Calculated density and minimum direct gap for crystals that contain oxygen

For 11 crystals that contain oxygen, we calculated the density and minimum direct gap with PBE, using CP2K, and collect the results here.

```
crystal           density (g/cm³)  minimum direct gap (eV)
Na2Li2SO (R-3m)              1.78                     1.75
SiGeO4 (P2)                  3.37                     4.08
ZrHfO4 (Pmmn)                8.12                     4.28
AlFe2BiO6 (R3)               6.47                     0.84
LiNiClO6 (P312)              3.59                     1.18
ZrTiO4 (Pc)                  5.03                     2.82
Y2ScAlO6 (R3)                4.62                     4.43
YNbPb2O6 (Fm-3m)             7.67                     2.07
HfTi2GeO8 (P422)             6.46                     0.38
SiGe2SnO8 (P3)               3.07                     2.75
ZrTi3O8 (C222)               4.03                     2.19
```

Here the density does not follow the minimum direct gap in any obvious way. Of all entries, ZrHfO4 has the highest density, at 8.12 g/cm³, and Na2Li2SO the lowest, at 1.78 g/cm³. Whether every one of these crystals can actually be made is not settled by such calculations. Some of them exist only on paper.